**Screening sheets that contain tin by energy above the bulk and layer spacing**

The energy above the bulk and layer spacing shown below for 14 sheets that contain tin were calculated with rVV10, with every run done in the unnamed plane-wave code.

| crystal | form | energy above the bulk (J/m²) | layer spacing (Å) |
|---|---|---|---|
| SnPbTeSe2 | 3 layers | 0.545 | 9.83 |
| SnO | 3 layers | 0.404 | 5.94 |
| MgTiSnTe4 | 2 layers | 0.462 | 14.21 |
| GeSnSb4Te4Se4 | 2 layers | 0.468 | 13.72 |
| GeSnBi4S8 | 2 layers | 0.353 | 12.58 |
| Sn4Se7S | 2 layers | 0.404 | 6.03 |
| SnBiSbSe4 | 2 layers | 0.415 | 13.20 |
| SnBiSbS4 | 2 layers | 0.373 | 12.69 |
| GeSnS2 | 5 layers | 0.625 | 5.56 |
| GeSnBi4Te8 | 2 layers | 0.417 | 14.08 |
| VSnS4 | 2 layers | 0.356 | 5.64 |
| SnBiSbTe4 | 2 layers | 0.431 | 14.11 |
| Sn2AsPCl2 | 2 layers | 0.426 | 6.44 |
| SnSb2Te2Se2 | 2 layers | 0.545 | 13.94 |

- GeSnBi4S8 and GeSnS2 mark the lower and upper limits of the energy above the bulk, with 0.353 J/m² and 0.625 J/m² respectively.
- Across the table, the energy above the bulk does not follow the layer spacing in any obvious way.
- With almost equal layer spacing, 14.11 Å for SnBiSbTe4 and 13.94 Å for SnSb2Te2Se2, the two crystals still differ clearly in energy above the bulk: 0.431 J/m² and 0.545 J/m².
- Mean energy above the bulk: 0.398 J/m² for the 5 crystals that contain bismuth, 0.471 J/m² for all others.